Calculated maximum atomic spin moments of crystals of space group P-3m1

For 11 crystals of space group P-3m1 I calculated the maximum atomic spin moments with r2SCAN, using VASP, and the following table sets out the results. For the structures I relied on a prior relaxation with PBE+U, a separate method from the one behind these numbers. One column differs from the others: the mean atomic mass is given by the formula, not by the calculations.

| crystal | mean atomic mass (u) | max. spin moment of an atom (μB) |
|---|---|---|
| Sr3MgV2O9 | 35.5 | 0.00 |
| Li2CoO2F | 20.6 | 0.00 |
| Na2CoO2F | 26.0 | 0.00 |
| Na6Ti2VF18 | 23.2 | 0.97 |
| NiCu2O2F | 39.5 | 1.51 |
| Na2VO2F | 24.7 | 1.80 |
| Sr3V2CoO9 | 37.8 | 2.69 |
| Ti2MnAg6F18 | 42.2 | 2.87 |
| Rb2Fe2Sb2O7 | 49.1 | 3.95 |
| Sr5V3Fe2O15 | 37.7 | 3.96 |
| Ba2FeRuO6 | 52.8 | 4.04 |

Of the crystals in the table, 3 contain iron. Their mean maximum atomic spin moment is 3.98 μB, against 1.23 μB for the remaining ones. On the whole, crystals with a larger maximum atomic spin moment also have a higher mean atomic mass, though the rule is not strict. I would point to Na6Ti2VF18 and Sr3MgV2O9 as a case that goes against this. Although Na6Ti2VF18 has the larger maximum atomic spin moment (0.97 μB, compared with 0.00 μB), its mean atomic mass (23.2 u) is lower than that of Sr3MgV2O9 (35.5 u).